We calculated the density, band gap and mean nearest-neighbour distance of 8 crystals that contain iodine with PBEsol+D3 in GPAW 26.7.0. The table gives the values. The column for mean atomic mass was filled in from the formulas, not from the calculations.

| crystal | density (g/cm³) | band gap (eV) | mean atomic mass (u) | mean nearest-neighbour distance (Å) |
|---|---|---|---|---|
| Hg2AsI (R3m) | 7.78 | 0.00 | 150.8 | 2.66 |
| CuSbI4 (P2/m) | 5.83 | 0.47 | 115.5 | 2.84 |
| Cd2AsI (R3m) | 5.68 | 0.00 | 106.7 | 2.64 |
| CsCdI2Br (Pmmm) | 5.21 | 1.33 | 115.8 | 3.06 |
| Cs2CdPbI6 (Fm-3m) | 5.13 | 0.94 | 134.7 | 3.21 |
| CsPbI3 (cubic perovskite) | 5.03 | 1.04 | 144.2 | 3.36 |
| Mg2AsI (R3m) | 3.47 | 0.75 | 62.6 | 2.59 |
| CsKICl (P4/mmm) | 3.12 | 3.95 | 83.6 | 3.42 |

A larger band gap tended to go with a larger mean nearest-neighbour distance in this set. Mg2AsI did not follow this tendency. Its band gap was larger than that of Hg2AsI (0.75 eV against 0.00 eV), yet its mean nearest-neighbour distance was smaller, at 2.59 Å against 2.66 Å. The largest mean nearest-neighbour distance in the table was found for CsKICl (3.42 Å), the smallest mean nearest-neighbour distance for Mg2AsI (2.59 Å).